Band gap and ionisation energy of single layers

Values of band gap and ionisation energy for 8 single layers are given below. They were calculated with VASP at the HSEsol level. The crystal structures were relaxed beforehand with PBEsol.

| crystal | band gap (eV) | ionisation energy (eV) |
|---|---|---|
| Si5C3 | 2.0 | 5.171 |
| P | 1.4 | 5.347 |
| PbSb2Te4 | 1.1 | 5.425 |
| GeO | 3.2 | 6.322 |
| Zr2SeS3 | 1.4 | 6.570 |
| Y2MgH8 | 3.9 | 7.575 |
| InBr3 | 4.2 | 8.167 |
| CuF2 | 4.7 | 9.947 |

CuF2 has the largest band gap in the table, at 4.7 eV. PbSb2Te4 has the smallest, at 1.1 eV. Crystals with a larger band gap mostly have a higher ionisation energy as well. Compare Si5C3 with PbSb2Te4. The band gap is 2.0 eV for Si5C3 and 1.1 eV for PbSb2Te4. The ionisation energy is 5.171 eV for Si5C3 and 5.425 eV for PbSb2Te4, so Si5C3 has the lower ionisation energy despite its larger band gap.